## Mean nearest-neighbour distance, formation energy and density for a set of crystals of space group Cmmm

This table gives the mean nearest-neighbour distance, formation energy and density of 11 crystals of space group Cmmm. The figures were calculated, using MACE-MPA-0 within MACE. We include the mean atomic mass for comparison, but it is derived from the formula rather than from the calculations.

| crystal | mean nearest-neighbour distance (Å) | formation energy (eV/atom) | mean atomic mass (u) | density (g/cm³) |
|---|---|---|---|---|
| Na6CuAuO4 | 2.1168 | -1.21 | 39 | 3.568 |
| YSc2Al3O9 | 1.9289 | -3.12 | 27 | 4.503 |
| TaSnS4 | 2.4713 | -0.57 | 71 | 5.197 |
| TiRuO4 | 1.9870 | -2.07 | 35 | 5.388 |
| Sc2Al3BiO9 | 1.9394 | -2.72 | 35 | 5.650 |
| LaSn2 | 3.2268 | -0.68 | 125 | 7.178 |
| YCoNi4 | 2.4798 | -0.26 | 64 | 7.714 |
| CoCu3 | 2.5042 | 0.12 | 62 | 8.854 |
| GdCo3Ni2 | 2.4654 | -0.15 | 75 | 9.013 |
| TaNb2N3 | 2.1681 | -0.93 | 68 | 10.228 |
| WSiGe | 2.6309 | -0.12 | 95 | 10.925 |

The formation energy and the mean nearest-neighbour distance tend to rise together: a higher formation energy mostly goes with a larger mean nearest-neighbour distance. Compare GdCo3Ni2 with LaSn2. The formation energy is -0.15 eV/atom for GdCo3Ni2 and -0.68 eV/atom for LaSn2, so GdCo3Ni2 has the higher formation energy, but its mean nearest-neighbour distance is smaller: 2.4654 Å against 3.2268 Å. If we separate out the 4 crystals that contain oxygen, their mean formation energy comes to -2.28 eV/atom, compared with -0.37 eV/atom for the rest. The highest formation energy in the table belongs to CoCu3, at 0.12 eV/atom, and the lowest to YSc2Al3O9, at -3.12 eV/atom.